Calculated maximum zone-centre phonon frequency without LO shift and Fermi velocity of crystals of space group R-3m

The table lists the maximum zone-centre phonon frequency without LO shift and Fermi velocity of 14 crystals of space group R-3m, calculated with LDA in CP2K.

```
crystal  max. phonon at Γ, no LO shift (cm⁻¹)  mean Fermi velocity (×10⁵ m/s)
CoNiO2                                 754.00                             2.1
Ti2CO                                  713.01                             5.1
Si3Ge                                  526.01                             8.2
TiSnN2                                 518.84                             2.7
Si3Sn                                  508.10                             7.8
CuO2                                   503.03                             2.5
SiSn                                   392.10                             4.5
CuS2                                   292.68                             6.0
Hg2SeS                                 196.36                             6.1
Ga2SbP                                 189.17                            11.9
ZnGeSe2                                188.14                             6.2
ZnGeTe2                                167.50                             8.0
GaInTe2                                140.53                             9.6
GaInSb2                                121.44                             9.2
```

Where the Fermi velocity is higher, the maximum zone-centre phonon frequency without LO shift is mostly lower. Compare Si3Ge and CuS2. The Fermi velocity is higher for Si3Ge (8.2 ×10⁵ m/s) than for CuS2 (6.0 ×10⁵ m/s), while the maximum zone-centre phonon frequency without LO shift is higher for Si3Ge (526.01 cm⁻¹) than for CuS2 (292.68 cm⁻¹). The maximum zone-centre phonon frequency without LO shift ranges from 121.44 cm⁻¹ for GaInSb2 to 754.00 cm⁻¹ for CoNiO2. Dividing the table by whether the crystals contain oxygen gives 3 crystals with a mean maximum zone-centre phonon frequency without LO shift of 656.68 cm⁻¹ and a remainder with a mean of 294.62 cm⁻¹.